# Crystals of three elements compared by densities of states near the Fermi level

This table holds densities of states near the Fermi level for 10 crystals of three elements. The values come from AM05 calculations run in Elk 10.4.9. The geometries were taken from an earlier relaxation with r2SCAN. The mean atomic mass needs no calculation, since the formula already fixes it.

```
crystal            mean atomic mass (u)  DOS within 0.2 eV of the Fermi level (states/eV per atom)
Ta4CN3 (Pm-3m)                     97.2                                                        0.4
Ta3Co2Cu (P4/mmm)                 120.7                                                        1.0
Mg2AuGe (F-43m)                    79.6                                                        0.5
NbPtMo2 (P4/mmm)                  120.0                                                        1.0
Ga4CuIr (I422)                     89.1                                                        0.4
Si3Sn2C (P3m1)                     55.6                                                        0.1
Ti3Co2Cu (P4/mmm)                  54.2                                                        1.2
Al4CoNi3 (Pmmm)                    42.9                                                        0.5
AlGaBi2 (P3m1)                    128.7                                                        0.0
SrCu4As2 (R-3m)                    70.2                                                        0.2
```

The mean atomic masses do not follow the densities of states near the Fermi level in any recognisable pattern.